We begin with a table of 13 crystals of space group P-43m. It shows the maximum zone-centre phonon frequency without LO shift, band gap, minimum optical phonon frequency and mean nearest-neighbour distance of each crystal, calculated in VASP 6.6.1 with PBEsol.

| crystal | max. phonon at Γ, no LO shift (cm⁻¹) | band gap (eV) | min. optical phonon at Γ (cm⁻¹) | mean nearest-neighbour distance (Å) |
|---|---|---|---|---|
| Na3TaS4 | 428 | 3.24 | 42 | 2.4817 |
| ScAl3N4 | 708 | 3.16 | 268 | 1.9338 |
| Na3AsS4 | 412 | 2.72 | −27 | 2.4121 |
| Be4TeSe3 | 615 | 1.86 | 116 | 2.2633 |
| BaLi3GaTe4 | 348 | 1.25 | 42 | 2.7963 |
| Ti4PdPt3Sn4 | 261 | 0.75 | 85 | 2.6461 |
| KSrIn3P4 | 378 | 0.34 | 62 | 2.7515 |
| CdHg3Se4 | 177 | 0.00 | 16 | 2.6489 |
| Ge7C | 488 | 0.00 | 82 | 2.2352 |
| In4Sb3P | 274 | 0.00 | 43 | 2.6818 |
| Ga4BiAs3 | 241 | 0.00 | 52 | 2.5069 |
| In4Sb3As | 192 | 0.00 | 38 | 2.7310 |
| Hg4TeSe3 | 162 | 0.00 | 13 | 2.6897 |

Among these crystals, the mean nearest-neighbour distance is largest for BaLi3GaTe4 and smallest for ScAl3N4, with values of 2.7963 Å and 1.9338 Å respectively. When we compare mean nearest-neighbour distance and maximum zone-centre phonon frequency without LO shift, we find that they tend to move in opposite directions: a larger mean nearest-neighbour distance mostly goes with a lower maximum zone-centre phonon frequency without LO shift. Not every crystal fits this picture. For BaLi3GaTe4 the mean nearest-neighbour distance is 2.7963 Å, which is larger than the 2.6489 Å of CdHg3Se4, but for CdHg3Se4 the maximum zone-centre phonon frequency without LO shift is 177 cm⁻¹, and that of BaLi3GaTe4, 348 cm⁻¹, is higher. The same kind of deviation appears for KSrIn3P4 and Ga4BiAs3. The mean nearest-neighbour distance is larger for KSrIn3P4 (2.7515 Å) than for Ga4BiAs3 (2.5069 Å), and yet KSrIn3P4 has the higher maximum zone-centre phonon frequency without LO shift, 378 cm⁻¹ compared with 241 cm⁻¹.

One should keep in mind that PBEsol usually underestimates band gaps compared with measurement. The table lists phonon frequencies, and by convention an imaginary frequency is written as a negative number. When one appears, we conclude that the structure, in this form, is not stable.